**Films that contain mercury compared by minimum direct gap and ionisation energy**

The table lists minimum direct gap and ionisation energy for 12 films that contain mercury, all computed with HSE06 in VASP 6.6.1. The structures were relaxed with r2SCAN beforehand.

| crystal | crystal structure | film | minimum direct gap (eV) | ionisation energy (eV) |
|---|---|---|---|---|
| ZnHgS2(10-10) | P6_3mc | 10.2 Å | 1.657 | 6.04 |
| Ag2HgGeSe4(100) | I-42m | 14.7 Å | 1.211 | 6.44 |
| CdHg4S5(100) | Imm2 | 4.2 Å | 2.242 | 6.18 |
| Cd2HgTe2Se(11-20) | P3m1 | 6.8 Å | 1.817 | 5.78 |
| HgSe(110) | zinc blende | 4.3 Å | 1.881 | 5.85 |
| ZnHg4Te5(11-20) | R3m | 4.5 Å | 2.102 | 5.56 |
| Zn2CdHg3Te6(010) | Cm | 6.7 Å | 2.299 | 5.87 |
| GaHgSbTe(11-20) | R3m | 8.9 Å | 1.496 | 5.22 |
| CdHgTeS(11-20) | P3m1 | 4.4 Å | 2.658 | 6.14 |
| BeCdHgSe3(11-20) | P3m1 | 8.1 Å | 2.200 | 6.23 |
| HgS(110) | zinc blende | 8.3 Å | 1.561 | 6.13 |
| HgCdTe2(11-20) | P3m1 | 6.9 Å | 2.093 | 5.77 |

The highest ionisation energy belongs to Ag2HgGeSe4(100) (6.44 eV) and the lowest to GaHgSbTe(11-20) (5.22 eV). There is no clear relation between the minimum direct gap and the ionisation energy in this table. The 6 crystals that contain tellurium have a mean ionisation energy of 5.72 eV, the others 6.14 eV.